The table below gives the band gap and volume per atom of 9 crystals of space group I-42m. I calculated all values with PBE in Quantum ESPRESSO.

| crystal | band gap (eV) | volume per atom (Å³) |
|---|---|---|
| BaCaZr2O6 | 3.7 | 14.22 |
| BaSrZr2O6 | 3.5 | 14.66 |
| BaHf2PbO6 | 3.4 | 14.58 |
| LuScAl2O6 | 3.1 | 9.73 |
| Si7Ge | 0.5 | 20.80 |
| Al2GaInSb4 | 0.4 | 31.42 |
| CsRbHf2Cu2N4 | 0.2 | 19.52 |
| Cu2ZnSnSe4 | 0.0 | 23.94 |
| La4MnFeRu2Si4 | 0.0 | 21.07 |

Crystals with a larger band gap mostly have a smaller volume per atom. The tendency does not hold for BaSrZr2O6 and LuScAl2O6. The band gap is 3.5 eV for BaSrZr2O6 and 3.1 eV for LuScAl2O6, so it is larger for BaSrZr2O6, whereas the volume per atom of BaSrZr2O6 (14.66 Å³) is larger than that of LuScAl2O6 (9.73 Å³). Another case I found runs against the trend as well. For Al2GaInSb4 the band gap is 0.4 eV and for La4MnFeRu2Si4 it is 0.0 eV, so Al2GaInSb4 has the larger band gap. Even so, the volume per atom of Al2GaInSb4, 31.42 Å³, is larger than that of La4MnFeRu2Si4, 21.07 Å³. Of the crystals in the table, 4 contain oxygen. Their mean band gap is 3.4 eV, compared with 0.2 eV for the remaining ones.